### Films that contain oxygen compared by electron affinity and band gap

Calculations with PBE+D3 in CP2K give the electron affinity and band gap of the 8 films that contain oxygen collected in the table.

```
crystal	crystal structure	film	electron affinity (eV)	band gap (eV)
Al2O3(100)	C2/m	5.8 Å	2.7	4.31
SiGeO4(010)	Pc	15.3 Å	5.2	1.56
MgZnO2(110)	–	8 Å, Zn at the surface	3.3	1.15
GeO2(001)	P4_12_12	7.2 Å	5.8	2.08
MgCdO2(001)	–	8 Å, Cd at the surface	2.5	0.26
MgO(001)	–	8 Å, Mg at the surface	1.5	3.91
TeO2(001)	P4_32_12	7.4 Å	3.7	2.94
SnO2(100)	rutile	7.2 Å	6.9	1.26
```

The band gap and the electron affinity of these crystals do not appear to be related in any clear way. The largest band gap in the table belongs to Al2O3(100), at 4.31 eV, and the smallest to MgCdO2(001), at 0.26 eV.